Calculated c-axis phonon-limited electron mobility at 300 K and minimum direct gap of crystals of two elements

Calculations with r2SCAN+rVV10 in VASP gave the c-axis phonon-limited electron mobility at 300 K and minimum direct gap shown here for 7 crystals of two elements. For the mobility, the bands were fitted to HSE06 in VASP, and the electron–phonon couplings come from a GGA in Quantum ESPRESSO.

| crystal | structure | c-axis phonon-limited electron mobility at 300 K (cm²/(V s)) | minimum direct gap (eV) |
|---|---|---|---|
| WSe2 | P6_3/mmc | 196 | 1.6 |
| BN | R3m | 165 | 5.4 |
| GeSe | P3m1 | 128 | 1.2 |
| WTe2 | P6_3/mmc | 111 | 1.1 |
| BS | R-3m | 79 | 3.4 |
| SnS2 | CdI2 type | 34 | 2.2 |
| SiS2 | CdI2 type | 11 | 2.3 |

SiS2 has the lowest c-axis phonon-limited electron mobility at 300 K in the table, at 11 cm²/(V s). The highest c-axis phonon-limited electron mobility at 300 K, 196 cm²/(V s), is found for WSe2. A relation between c-axis phonon-limited electron mobility at 300 K and minimum direct gap cannot be made out from these values. Mean c-axis phonon-limited electron mobility at 300 K: 41 cm²/(V s) for the 3 crystals that contain sulfur, 150 cm²/(V s) for the rest.